# Computed values for crystals that contain vanadium: minimum direct gap and formation energy

For 7 crystals that contain vanadium I ran LDA calculations in Quantum ESPRESSO 7.5. The table shows the resulting minimum direct gap and formation energy. The mean atomic mass in the table is taken from the formula and is not a calculation result.

```
crystal          mean atomic mass (u)  minimum direct gap (eV)  formation energy (eV/atom)
Ta2NbVO10 (Pm)                  47.55                      1.2                     -2.9689
MgV2O6 (C2/m)                   24.69                      2.6                     -2.7715
Li2NbVO6 (R-3)                  25.37                      1.5                     -2.7161
VInPb2O6 (Amm2)                 67.62                      2.5                     -1.9676
VCd2AsO7 (C2/m)                 42.06                      2.9                     -1.8188
Cs4VTlP4 (I222)                 91.09                      0.2                     -0.3851
VBiC2 (R3m)                     70.99                      0.8                      0.9807
```

I see a tendency for a higher mean atomic mass to come with a higher formation energy, with a few entries that don't follow it. It doesn't hold for every pair. For Ta2NbVO10 I get a mean atomic mass of 47.55 u and a formation energy of -2.9689 eV/atom, for Li2NbVO6 a mean atomic mass of 25.37 u and a formation energy of -2.7161 eV/atom, so Ta2NbVO10 has the higher mean atomic mass but its formation energy is lower. Of all the entries, VBiC2 comes out with the highest formation energy (0.9807 eV/atom), while the lowest formation energy belongs to Ta2NbVO10 (-2.9689 eV/atom).